**Computed shear modulus and bulk modulus for a set of crystals of space group Pm**

For 14 crystals of space group Pm, the shear modulus and bulk modulus were calculated with PET-MAD-S 1.6 using UPET 0.3.1, and the results are gathered in the following table.

```
crystal        shear modulus (GPa)  bulk modulus (GPa)
ZrWC                        111.93               217.4
Ti3NbSi4                    101.72               149.4
Ti3TaSi4                    101.70               150.0
Ti3VSi4                     101.46               147.8
Ge5C3                        89.24               129.1
Si2PbN4                      72.91               151.5
ScTaAlAs                     62.55               120.4
Sc2TaVAl2As2                 59.94               116.6
InB3Sb4                      45.38                73.6
AlGa7SbAs5P2                 40.67                65.2
GaAs2N3                      29.02                47.9
ZnCd2HgTe2Se2                15.88                44.3
Mg3In3SiGe                   12.32                35.3
Cs2K2Ag2BiSb                  6.50                16.3
```

On the whole, crystals with a higher shear modulus also tend to have a higher bulk modulus, although the tendency is not without exceptions. Ti3NbSi4 runs against this tendency: its shear modulus of 101.72 GPa is higher than that of Si2PbN4 (72.91 GPa), yet its bulk modulus, 149.4 GPa, is lower than the 151.5 GPa found for Si2PbN4.

Taken as a group, the 3 crystals that contain titanium show a mean shear modulus of 101.63 GPa, compared with 49.67 GPa for the others. Of all the crystals listed, ZrWC shows the highest shear modulus (111.93 GPa), while the lowest shear modulus belongs to Cs2K2Ag2BiSb (6.50 GPa). No uniform trend in the shear modulus is found along Ti3VSi4 101.46 GPa, Ti3NbSi4 101.72 GPa, Ti3TaSi4 101.70 GPa, even though only one element is exchanged for the next one down its group.

Calculations of this kind cannot show whether all of these crystals can actually be made, and some of them exist only on paper.